The density, maximum zone-centre phonon frequency without LO shift and mean nearest-neighbour distance tabulated here were calculated for 6 crystals that contain rhodium. The calculations used rev-vdW-DF2 and were run in CP2K.

| crystal | density (g/cm³) | max. phonon at Γ, no LO shift (cm⁻¹) | mean nearest-neighbour distance (Å) |
|---|---|---|---|
| TaRh3 (Cu3Au type) | 13.9 | 227.8 | 2.74 |
| HfRh3 (Cu3Au type) | 13.3 | 205.5 | 2.78 |
| LaYGa4Rh6 (P6/mmm) | 8.9 | 313.2 | 2.63 |
| LaYAl4Rh6 (P6/mmm) | 7.6 | 423.6 | 2.61 |
| Li2GaRh (F-43m) | 5.8 | 436.4 | 2.59 |
| Al3Rh (Cu3Au type) | 5.3 | 346.3 | 2.74 |

The highest density in the table belongs to TaRh3 (13.9 g/cm³). The lowest density belongs to Al3Rh (5.3 g/cm³). There is a general tendency for the maximum zone-centre phonon frequency without LO shift to be lower where the density is higher, although the pattern is not strict. An exception is TaRh3 compared with HfRh3: although the density of TaRh3 is higher (13.9 g/cm³ against 13.3 g/cm³), its maximum zone-centre phonon frequency without LO shift is higher (227.8 cm⁻¹ against 205.5 cm⁻¹).